# Density and effective electron mass for a set of crystals that contain oxygen

For 8 crystals that contain oxygen, we calculated the density and effective electron mass with r2SCAN+rVV10, using the unnamed code. The results are collected in the table.

\begin{tabular}{lrrr}
\hline
crystal & structure & density (g/cm³) & electron mass (mₑ) \\
\hline
ZnCd2O3 & Cmc2\_1 & 6.50 & 0.07 \\
CaZrAl2O6 & R32 & 4.79 & 1.40 \\
SnO2 & rutile & 6.95 & 0.22 \\
MgSn3O4 & Amm2 & 5.40 & 0.31 \\
InPO4 & I4\_1/amd & 5.33 & 0.36 \\
ZnSn3O4 & Amm2 & 5.91 & 0.34 \\
Zn3Sn5O8 & P4mm & 5.84 & 0.80 \\
Mg3Sn5O8 & P4mm & 4.98 & 0.58 \\
\hline
\end{tabular}

The density and the effective electron mass tend to move in opposite directions in this table, although not every pair of crystals follows the pattern. One exception is Zn3Sn5O8, whose density of 5.84 g/cm³ is higher than the 5.33 g/cm³ of InPO4, whilst its effective electron mass, 0.80 mₑ, is larger than 0.36 mₑ. The effective electron mass ranges from 0.07 mₑ for ZnCd2O3 to 1.40 mₑ for CaZrAl2O6.